The following table gives the change in volume per atom, distance to the site's neighbours and substitution energy for 11 point defects in crystals that contain bismuth. The values are results of PBEsol calculations run in GPAW 26.7.0.

```
crystal    crystal structure                      defect  change in volume (%)  mean distance to neighbours (Å)  substitution energy (eV)
K2NbBiO6               Fm-3m   W-doped, cell of 40 atoms                  0.70                            1.959                      −6.2
B3BiSbAs                P3m1  Se-doped, cell of 24 atoms                  1.01                            2.259                       1.2
Rh2Bi           antifluorite  Ge-doped, cell of 24 atoms                 −2.52                            2.500                      −1.3
Zn2BiSbO6                R-3  Se-doped, cell of 30 atoms                  4.86                            2.575                       2.6
GaCu2Bi                P-6m2  Pb-doped, cell of 32 atoms                 −0.31                            2.698                       0.2
AlGaBiAs                 R3m  Cd-doped, cell of 28 atoms                  0.48                            2.726                       0.5
GaBi             zinc blende  In-doped, cell of 32 atoms                  1.09                            2.874                       0.1
Nb6BiSb                 Pm-3  Ga-doped, cell of 32 atoms                 −0.59                            2.891                       0.8
Li3Bi               P6_3/mmc  Sb-doped, cell of 24 atoms                 −1.16                            2.910                      −0.3
Na3Bi                  Fm-3m  Sb-doped, cell of 32 atoms                 −0.75                            3.249                      −0.1
KBi2             cubic Laves  Cs-doped, cell of 24 atoms                  0.86                            3.969                       0.0
```

Of all crystals listed, Cs-doped KBi2 shows the largest distance to the site's neighbours (3.969 Å). At the other end of the range stands W-doped K2NbBiO6, with 1.959 Å. No clear relation between change in volume per atom and distance to the site's neighbours can be seen in this table.